Table of estimated Vickers hardness and bulk modulus for crystals that contain germanium

Listed here are 10 crystals that contain germanium with their estimated Vickers hardness and bulk modulus. These are calculated values, obtained with PET-OMat-S in UPET, not measurements.

| crystal | structure | estimated Vickers hardness (GPa) | bulk modulus (GPa) |
|---|---|---|---|
| Si3Ge3N8 | R3 | 18.41 | 216.71 |
| Si4GeC3 | P-43m | 17.14 | 155.21 |
| Si8GeC | R3m | 8.59 | 89.95 |
| Si8Ge2SnC | Cm | 7.76 | 82.38 |
| Si3Ge | P-4m2 | 8.64 | 79.91 |
| Si4Ge5Sn | R3m | 6.59 | 64.01 |
| Si2Ge3Sn | Cm | 6.08 | 59.84 |
| Si4GeSn3 | P2 | 5.21 | 56.48 |
| Ge7Sn3 | R3m | 4.07 | 46.75 |
| GeSn | wurtzite | 4.05 | 44.62 |

- As a rule, crystals with a higher estimated Vickers hardness also have a higher bulk modulus, though the tendency is not strict.
- Compare Si3Ge with Si8GeC: the estimated Vickers hardness of Si3Ge is higher (8.64 GPa against 8.59 GPa), while its bulk modulus is lower (79.91 GPa against 89.95 GPa). This runs against the tendency.
- Of the crystals listed, Si3Ge3N8 has the highest bulk modulus, at 216.71 GPa, and GeSn has the lowest bulk modulus, at 44.62 GPa.